# Calculated elastic constant C33 and elastic constant C12 for crystals of three elements

For 9 crystals of three elements I calculated the elastic constant C33 and elastic constant C12 with PET-OMat-S, using UPET, and collected the results in the table below. The mean atomic mass is listed for reference. It is fixed by the composition, not computed.

| crystal | structure | C33 (GPa) | mean atomic mass (u) | C12 (GPa) |
|---|---|---|---|---|
| ZrFe6Ge4 | R-3m | 276 | 65.2 | 82.87 |
| HfTiC | R3m | 216 | 79.5 | 88.95 |
| Bi2TeSe | R-3m | 44 | 156.1 | 53.27 |
| HfNiSi2 | P4/mmm | 222 | 73.3 | 117.47 |
| Ti3NbN4 | I4/mmm | 551 | 36.6 | 142.73 |
| HfTi2N3 | I4/mmm | 489 | 52.7 | 198.45 |
| HfNbN2 | P4/mmm | 562 | 74.9 | 264.43 |
| Ta4VN5 | P-6m2 | 755 | 84.5 | 178.16 |
| HgCdSe2 | P3m1 | 72 | 117.7 | 35.62 |

If you sort by elastic constant C12, HfNbN2 comes out on top with 264.43 GPa and HgCdSe2 at the bottom with 35.62 GPa. Elastic constant C33 and elastic constant C12 broadly move in the same direction in this set: a higher elastic constant C33 tends to come with a higher elastic constant C12. For ZrFe6Ge4 and HfTiC, the elastic constant C33 is 276 GPa and 216 GPa, and the elastic constant C12 is 82.87 GPa and 88.95 GPa. Here the crystal with the higher elastic constant C33 has the lower elastic constant C12, against the tendency. The 4 crystals that contain nitrogen have a mean elastic constant C12 of 195.94 GPa, and the rest have a mean of 75.64 GPa. Compare Ti3NbN4 and HfNbN2. Their elastic constant C33 is almost equal, 551 GPa and 562 GPa, while the elastic constant C12 is 142.73 GPa for Ti3NbN4 and 264.43 GPa for HfNbN2.